Table of mean nearest-neighbour distance and lattice parameter b for crystals of space group P2_1/c that contain sulfur

The table lists the mean nearest-neighbour distance and lattice parameter b of 9 crystals of space group P2_1/c that contain sulfur, calculated with PBEsol in Quantum ESPRESSO.

\begin{tabular}{lrr}
\hline
crystal & mean nearest-neighbour distance (Å) & b (Å) \\
\hline
CsHSO4 & 1.57 & 5.7928 \\
ZrHfS4 & 2.50 & 6.2572 \\
FeAsS & 2.22 & 5.5916 \\
ZrS2 & 2.52 & 6.3406 \\
FeSbS & 2.29 & 5.8432 \\
IrCS4 & 1.90 & 5.6695 \\
PdSeS & 2.28 & 5.6982 \\
OsSbS & 2.42 & 6.1284 \\
Ti2SeS & 2.44 & 5.9256 \\
\hline
\end{tabular}

With some exceptions, the crystals with a larger mean nearest-neighbour distance are also those with a larger lattice parameter b. An exception is FeAsS: its mean nearest-neighbour distance is larger than that of CsHSO4 (2.22 Å against 1.57 Å), yet its lattice parameter b is smaller (5.5916 Å against 5.7928 Å). The largest mean nearest-neighbour distance in the table is found for ZrS2, with 2.52 Å. The smallest mean nearest-neighbour distance is that of CsHSO4, with 1.57 Å.